# Crystals of three elements: effective electron mass and effective hole mass

CP2K was used to calculate the effective electron mass and effective hole mass of 10 crystals of three elements with LDA, and the results were entered in the table. Structural relaxation had been carried out earlier with a different method, PBEsol.

```
crystal	electron mass (mₑ)	hole mass (mₑ)
K2MnS2 (Ibam)	3.747	0.85
Y4S5O (P2_12_12)	1.991	1.02
Y4S3O3 (Pnc2)	0.900	1.35
KGaF4 (I-4m2)	0.669	3.72
AlBiO3 (R3c)	0.393	1.66
Al6GaN7 (R3m)	0.375	0.76
AlInP2 (P3m1)	0.367	0.25
B6P5N (P31m)	0.337	0.39
AlGa2N3 (Cmc2_1)	0.232	0.54
GaAlAs2 (Cm)	0.061	0.14
```

The largest effective hole mass was calculated for KGaF4, at 3.72 mₑ, and the smallest effective hole mass for GaAlAs2, at 0.14 mₑ. The crystals with the larger effective electron mass generally also had the larger effective hole mass. The tendency did not hold for K2MnS2 and KGaF4. With a larger effective electron mass (3.747 mₑ against 0.669 mₑ), K2MnS2 nevertheless had the smaller effective hole mass of the two (0.85 mₑ against 3.72 mₑ).